## Crystals with the cubic Laves structure that contain boron, calculated density and lattice parameter a

For 12 crystals with the cubic Laves structure that contain boron, density and lattice parameter a were calculated with PBE using VASP and are tabulated below. The mean atomic mass column comes from the formula alone.

| crystal | mean atomic mass (u) | density (g/cm³) | a (Å) |
|---|---|---|---|
| RhB2 | 41.51 | 8.08 | 5.89 |
| MgB2 | 15.31 | 2.84 | 5.98 |
| BO2 | 14.27 | 2.57 | 6.05 |
| NaB2 | 14.87 | 2.67 | 6.05 |
| B2As | 32.18 | 5.15 | 6.29 |
| B2Se | 33.53 | 5.15 | 6.38 |
| SrB2 | 36.41 | 4.46 | 6.88 |
| B2Te | 49.74 | 6.04 | 6.90 |
| Mg2B | 19.81 | 1.71 | 7.73 |
| Pr2B | 97.54 | 5.79 | 8.76 |
| BBi2 | 142.92 | 7.65 | 9.06 |
| Cs2B | 92.21 | 3.01 | 10.68 |

- Where the mean atomic mass is higher, the lattice parameter a is mostly larger as well.
- The trend does not hold for RhB2 and Mg2B. RhB2 has the higher mean atomic mass, 41.51 u against 19.81 u, but its lattice parameter a is smaller, 5.89 Å against 7.73 Å.
- Of all entries, Cs2B has the largest lattice parameter a and RhB2 the smallest lattice parameter a, at 10.68 Å and 5.89 Å.